**Table of band gaps for crystals that contain bismuth**

For 8 crystals that contain bismuth we calculated the band gaps with G0W0@PBE, using VASP 6.6.1, and the results are collected in the following table. We took the crystal structures as relaxed beforehand with r2SCAN. The column with the mean atomic mass needs no calculation, since the formula fixes it.

\begin{tabular}{lrrr}
\hline
crystal & structure & mean atomic mass (u) & band gap (eV) \\
\hline
Rb2NbBiO6 & Fm-3m & 56.88 & 1.1 \\
ZrTiCo2Bi2 & P-4m2 & 112.49 & 0.9 \\
Bi2O3 & P-3m1 & 93.19 & 1.4 \\
VFeBi & half-Heusler & 105.26 & 0.4 \\
MgInBiH6 & P3m1 & 39.35 & 1.2 \\
KMgBiH6 & P3m1 & 30.94 & 4.1 \\
Cs3Bi & Fm-3m & 151.93 & 0.9 \\
SrMg2BiSb & P3m1 & 93.39 & 1.3 \\
\hline
\end{tabular}

Crystals with a higher mean atomic mass mostly have a smaller band gap. The tendency does not hold everywhere. Compare Bi2O3 and MgInBiH6: the mean atomic mass is 93.19 u for Bi2O3 and 39.35 u for MgInBiH6, while the band gap is 1.4 eV for Bi2O3 and 1.2 eV for MgInBiH6, so the band gap of Bi2O3 is larger. A similar exception appears for SrMg2BiSb and Rb2NbBiO6. Here the mean atomic mass of SrMg2BiSb is higher, 93.39 u against 56.88 u for Rb2NbBiO6, but the band gap of SrMg2BiSb is larger: 1.3 eV compared with 1.1 eV. KMgBiH6 has the largest band gap here, 4.1 eV, while VFeBi has the smallest band gap, 0.4 eV. Taking only the 3 crystals that contain magnesium, we get a mean band gap of 2.2 eV. The other crystals give 0.9 eV.